## Density and elastic constant C11 of crystals of space group P3m1 that contain sulfur

The calculations cover 8 crystals of space group P3m1 that contain sulfur. They were run with PET-OMat-S+D3(BJ) in UPET 0.3.1. The table collects the resulting density and elastic constant C11.

\begin{tabular}{lrr}
\hline
crystal & density (g/cm³) & C11 (GPa) \\
\hline
MgZn2SeS2 & 3.85 & 106.26 \\
Ga4Te2SeS & 5.06 & 80.14 \\
V2Sn2SeS7 & 4.42 & 114.15 \\
Sn4SeS7 & 4.67 & 125.81 \\
Al6Ga2Te2Se3S3 & 3.75 & 91.24 \\
VSnS4 & 4.13 & 115.84 \\
Ga8Te2Se3S3 & 4.83 & 85.76 \\
SnSeS & 5.27 & 112.81 \\
\hline
\end{tabular}

Compare the elastic constant C11 with the density. No clear pattern connects the two in this table.

Keep one limit in mind. Such calculations cannot show that every crystal here can be made. Some have only been described on paper.